## Computed Young's modulus and elastic constant C12 for crystals that contain sulfur

I calculated the Young's modulus and elastic constant C12 of 15 crystals that contain sulfur with MACE-MPA-0 in MACE, and the table below lists the results.

| crystal | Young's modulus (GPa) | C12 (GPa) |
|---|---|---|
| Ni3SO6 (R3) | 253.66 | 171.5 |
| PdS (P4_2/m) | 85.70 | 94.5 |
| Ag4SO (P-43m) | 15.10 | 51.8 |
| Mg2InAgS4 (I-42m) | 42.48 | 48.7 |
| CuSiAsS (R3m) | 77.90 | 52.5 |
| MgHg4S5 (R3m) | 40.62 | 42.9 |
| La2NbCoS6 (P4/mmm) | 65.99 | 75.7 |
| RbYb2TlSe2S2 (R3m) | 19.81 | 29.9 |
| CoNiRh4S8 (F-43m) | 107.49 | 73.5 |
| RhBiSO2 (P4mm) | 58.70 | 70.8 |
| GaTlCu2S4 (I-42m) | 62.72 | 53.0 |
| MnIn2AgS4 (I-42m) | 33.99 | 39.1 |
| Zn2HgS3 (P6_3mc) | 61.26 | 46.1 |
| CsAlS2 (Fd-3m) | 27.73 | 37.1 |
| BaSO4 (F-43m) | 45.04 | 42.5 |

I see a tendency for the Young's modulus to be higher where the elastic constant C12 is higher. Ag4SO and BaSO4 do not fit the trend: elastic constant C12 51.8 GPa against 42.5 GPa, yet Young's modulus 15.10 GPa against 45.04 GPa, so the Young's modulus of Ag4SO is lower. Ni3SO6 has the highest elastic constant C12 in the table (171.5 GPa), and RbYb2TlSe2S2 has the lowest elastic constant C12 (29.9 GPa).